For this report I calculated the maximum gap near the Fermi level and distance to the site's neighbours of 14 point defects in crystals that contain titanium, using PBEsol in the unnamed plane-wave code, and the results are gathered in the table below.

```
crystal     crystal structure                             defect  max. gap near the Fermi level (eV)  mean distance to neighbours (Å)
Ba2HfTiO6                Pmm2                            16.7% N                                1.09                            1.981
Hf3TiSe8                    –  Sb-doped, sheet, cell of 36 atoms                                0.21                            2.884
Mg2TiO4                spinel                           12.5% Cl                                2.93                            2.420
MgTiNi2Sb2              I-42d                             25% Te                                0.37                            2.811
SrTiO3                 I4/mcm          N-doped, cell of 40 atoms                                1.51                            1.941
TiO2                     Pnma                             25% Sb                                2.20                            2.047
NaTi2BiO6                  R3                             25% Nb                                2.47                            1.994
Ti2SiGeO8                Immm         Nb-doped, cell of 36 atoms                                1.15                            1.972
Ti3PbO8                  Cmmm         Al-doped, cell of 48 atoms                                1.05                            1.947
ZrTiO4                   Pmma         Nb-doped, cell of 48 atoms                                2.22                            1.990
TiSi2O6                    C2         Ag-doped, cell of 36 atoms                                2.54                            1.959
BaTiO3                   Amm2                             25% Cd                                2.52                            2.164
TiNiO3                    R-3         In-doped, cell of 40 atoms                                0.80                            2.142
CaTiGeO5                 C2/c         Cl-doped, cell of 32 atoms                                2.76                            2.184
```

Looking at the distance to the site's neighbours, the two ends of the range are Sb-doped Hf3TiSe8 at 2.884 Å and N-doped SrTiO3 at 1.941 Å. In this table there is no clear relationship between the maximum gap near the Fermi level and the distance to the site's neighbours.